### Crystals that contain antimony and their volume per atom and density

For 11 crystals that contain antimony, we calculated the volume per atom and density with PET-MAD-S 1.6 as implemented in UPET. The mean atomic mass in the table is not a result of the calculations. It follows directly from the chemical formula.

```
crystal             mean atomic mass (u)  volume per atom (Å³)  density (g/cm³)
AlGa3Bi2SbP (Cm)                  100.86                  28.0             5.99
CuSbF4 (Cmmm)                      43.55                  14.9             4.84
AlGa2InSb4 (P-4m2)                 96.04                  30.5             5.22
In4SbAs2N (Cm)                     93.11                  26.2             5.91
AuSbS2 (P3m1)                      95.71                  26.2             6.07
CoSbS (Pbca)                       70.92                  16.8             7.01
La5SbN4 (C2/m)                     87.23                  22.2             6.52
AlIn3Sb2P2 (Cm)                    84.61                  28.6             4.91
Al4SbAsP2 (Pmm2)                   45.82                  23.2             3.28
Ga3In2BSb6 (P3m1)                  98.35                  29.0             5.63
AlGa3In2Sb6 (Cm)                   99.70                  31.0             5.34
```

In most cases, the crystals with the larger volume per atom also have the higher mean atomic mass. The tendency does not hold for AlGa2InSb4 and AlGa3Bi2SbP. Although AlGa2InSb4 has a larger volume per atom, 30.5 Å³ compared with 28.0 Å³, its mean atomic mass of 96.04 u is lower than the 100.86 u of AlGa3Bi2SbP. AlGa3In2Sb6 shows the largest volume per atom, 31.0 Å³. At the other end, CuSbF4 has the smallest volume per atom, 14.9 Å³.